**Results for crystals of four elements: minimum optical phonon frequency, maximum zone-centre phonon frequency without LO shift, mean nearest-neighbour distance and minimum direct gap**

For 9 crystals of four elements we compute the minimum optical phonon frequency, maximum zone-centre phonon frequency without LO shift, mean nearest-neighbour distance and minimum direct gap with PBEsol+D3 in SIESTA. The table gives the values.

```
crystal             min. optical phonon at Γ (cm⁻¹)  max. phonon at Γ, no LO shift (cm⁻¹)  mean nearest-neighbour distance (Å)  minimum direct gap (eV)
SiBPN4 (R3)                                  161.58                               1384.68                                 1.50                    4.422
BaNa3LuSe4 (P-43m)                            20.46                                232.43                                 2.79                    2.666
MgZn3Se2S2 (P3m1)                             36.78                                386.28                                 2.37                    1.797
Mg2AlCuSe4 (I-42m)                            54.18                                361.49                                 2.44                    1.593
MgGa2GeN4 (Pmm2)                             132.11                                756.32                                 1.89                    0.952
RbMg2AsSe (I-4m2)                             43.23                                324.96                                 2.67                    0.738
Cd5TeSe2S2 (I-4m2)                            20.21                                298.29                                 2.57                    0.636
AlGa3Sb2P2 (Amm2)                             41.39                                416.56                                 2.46                    0.272
In4TeSe2S (P3m1)                              20.43                                258.96                                 2.67                    0.220
```

- The table shows a tendency for the maximum zone-centre phonon frequency without LO shift to increase with the minimum optical phonon frequency.
- A case that does not fit is the comparison of BaNa3LuSe4 (minimum optical phonon frequency 20.46 cm⁻¹, maximum zone-centre phonon frequency without LO shift 232.43 cm⁻¹) with Cd5TeSe2S2 (minimum optical phonon frequency 20.21 cm⁻¹, maximum zone-centre phonon frequency without LO shift 298.29 cm⁻¹), where the higher minimum optical phonon frequency is accompanied by a lower maximum zone-centre phonon frequency without LO shift.
- Grouping the 6 crystals that contain selenium gives a mean minimum optical phonon frequency of 32.55 cm⁻¹. Outside this group the mean is 111.69 cm⁻¹.

We do not establish here that all of these crystals can be made. Some of them exist only on paper.